Crystals of space group C2 that contain tin, calculated shear modulus and transverse speed of sound

The shear modulus and transverse speed of sound of 17 crystals of space group C2 that contain tin were calculated with PET-OMat-S in UPET 0.3.1 and are listed below.

| crystal | shear modulus (GPa) | transverse speed of sound (km/s) |
|---|---|---|
| In4CuAuSn4 | 13.1 | 1.287 |
| In2CuAuSn6 | 13.3 | 1.298 |
| In4NiAuSn4 | 17.0 | 1.450 |
| Ag2HgSnSe2S2 | 14.2 | 1.569 |
| In2CoAuSn6 | 20.7 | 1.592 |
| Cd2Cu3AgSn2Se8 | 17.6 | 1.784 |
| ZnCuAgSnSe4 | 18.6 | 1.846 |
| SiSn3S8 | 11.6 | 1.915 |
| SiGe2SnS8 | 13.4 | 2.131 |
| TiSn3Se2S6 | 23.1 | 2.319 |
| Ga4Co6GeSn3 | 47.2 | 2.365 |
| Cd2Sn2AsP3 | 28.2 | 2.412 |
| Ga4Co6Ge3Sn | 51.3 | 2.494 |
| CoCu2SnS4 | 29.6 | 2.551 |
| Ge3Sn3N8 | 66.5 | 3.319 |
| Si11Sn | 55.0 | 4.465 |
| Si3Ge2SnN8 | 104.9 | 4.655 |

The transverse speed of sound is highest for Si3Ge2SnN8 (4.655 km/s) and lowest for In4CuAuSn4 (1.287 km/s). Transverse speed of sound and shear modulus mostly rise together: a higher transverse speed of sound usually means a higher shear modulus. An exception: the transverse speed of sound of SiSn3S8 is higher than that of In4NiAuSn4 (1.915 km/s against 1.450 km/s), but its shear modulus is lower (11.6 GPa against 17.0 GPa). For the 4 crystals that contain silicon, the transverse speed of sound averages 3.292 km/s. For the remaining crystals it averages 2.022 km/s.